**Reading a table of crystals of space group P4mm: maximum atomic spin moment and density of states near the Fermi level**

The table below lists the maximum atomic spin moment and density of states near the Fermi level of 8 crystals of space group P4mm, all calculated with SCAN in VASP 6.6.1. It should be borne in mind that the atomic positions and cell shapes come from a prior relaxation with PBEsol.

| crystal | max. spin moment of an atom (μB) | DOS within 0.2 eV of the Fermi level (states/eV per atom) |
|---|---|---|
| MnFeCo3Pt3 | 3.6 | 0.74 |
| MnFeCo3Ni3 | 3.4 | 0.65 |
| Mn3Co3Sn2 | 3.3 | 0.79 |
| BaYCuRuO5 | 0.0 | 0.44 |
| Co3Pd3Sb2 | 1.8 | 0.59 |
| MnFeCo3Pd3 | 3.7 | 0.60 |
| CoAg | 2.1 | 0.62 |
| AlCoNiCu | 1.8 | 0.56 |

The maximum atomic spin moment and the density of states near the Fermi level broadly rise together: the crystals with a larger maximum atomic spin moment are, for the most part, those with a higher density of states near the Fermi level. Compare MnFeCo3Pd3 with Mn3Co3Sn2: MnFeCo3Pd3 has the larger maximum atomic spin moment, 3.7 μB as against 3.3 μB, and yet its density of states near the Fermi level (0.60 states/eV per atom) is lower than that of Mn3Co3Sn2 (0.79 states/eV per atom).